Computed effective hole mass, band gap and effective electron mass for a set of crystals that contain tellurium

This table collects the effective hole mass, band gap and effective electron mass of 6 crystals that contain tellurium. The values come from PBE+D3(BJ) calculations carried out in CP2K. The structures used here are those obtained by relaxation with r2SCAN.

| crystal | structure | hole mass (mₑ) | band gap (eV) | electron mass (mₑ) |
|---|---|---|---|---|
| Mg2ZnCd2HgTe6 | C2 | 0.17 | 0.81 | 0.07 |
| MgCd2Te3 | Imm2 | 0.21 | 1.06 | 0.09 |
| Mg2Cd4Te5S | Cm | 0.24 | 0.93 | 0.10 |
| LiInTe2 | I-42d | 0.32 | 1.39 | 0.17 |
| Mg3TeSeS | P3m1 | 0.51 | 1.53 | 0.22 |
| Cs2Te3 | Cmc2_1 | 1.04 | 0.52 | 0.45 |

The order of the crystals by effective electron mass matches their order by effective hole mass without exception. For the 3 entries that contain cadmium, the mean effective hole mass comes to 0.21 mₑ. For the rest it is 0.62 mₑ. The largest effective hole mass in the table belongs to Cs2Te3 (1.04 mₑ), the smallest to Mg2ZnCd2HgTe6 (0.17 mₑ). Calculations of this kind do not show whether all of these crystals can be made. Some exist only on paper.